### Table of maximum atomic spin moment, surface energy and density of states near the Fermi level for films that contain iron

We calculated the maximum atomic spin moment, surface energy and density of states near the Fermi level of 12 films that contain iron with PBEsol, using VASP, and the results are given below.

| crystal | crystal structure | film | max. spin moment of an atom (μB) | surface energy (J/m²) | DOS within 0.2 eV of the Fermi level (states/eV per atom) |
|---|---|---|---|---|---|
| Fe4Ni(110) | I4/m | 8.8 Å | 2.9 | 2.99 | 1.149 |
| Fe2CoNiB2(110) | Fmm2 | 5.3 Å | 2.7 | 2.86 | 0.833 |
| FeCo(010) | Imma | 7.9 Å | 2.7 | 2.70 | 0.895 |
| Fe2CoRh(110) | P4/mmm | 4.1 Å | 3.0 | 2.35 | 0.723 |
| FeCo2(001) | Cmcm | 10.2 Å | 2.7 | 2.39 | 1.078 |
| Fe3Co2Ni(100) | Cmmm | 7.6 Å | 2.9 | 2.61 | 0.964 |
| CrFe2(001) | Fmmm | 17.8 Å | 2.0 | 2.93 | 1.088 |
| MnFeGe2(100) | P2_1 | 4.6 Å | 2.7 | 1.49 | 0.734 |
| Fe2Ni3Pt(110) | P4/mmm | 7.3 Å | 2.9 | 2.41 | 1.115 |
| Fe2SiGe(010) | Pmn2_1 | 11.0 Å | 2.0 | 2.25 | 0.719 |
| MgFeO2(11-20) | R-3m | 7.4 Å | 3.6 | 1.73 | 0.360 |
| MnFe2(0001) | P-3m1 | 4.8 Å | 2.7 | 2.90 | 1.044 |

Crystals with a higher density of states near the Fermi level mostly had a higher surface energy as well. A counterexample was FeCo2(001) compared with Fe2CoNiB2(110). Its density of states near the Fermi level of 1.078 states/eV per atom exceeded the 0.833 states/eV per atom of Fe2CoNiB2(110), but its surface energy of 2.39 J/m² was lower than the 2.86 J/m² of Fe2CoNiB2(110). Fe4Ni(110) had the highest surface energy, 2.99 J/m², and MnFeGe2(100) the lowest, 1.49 J/m².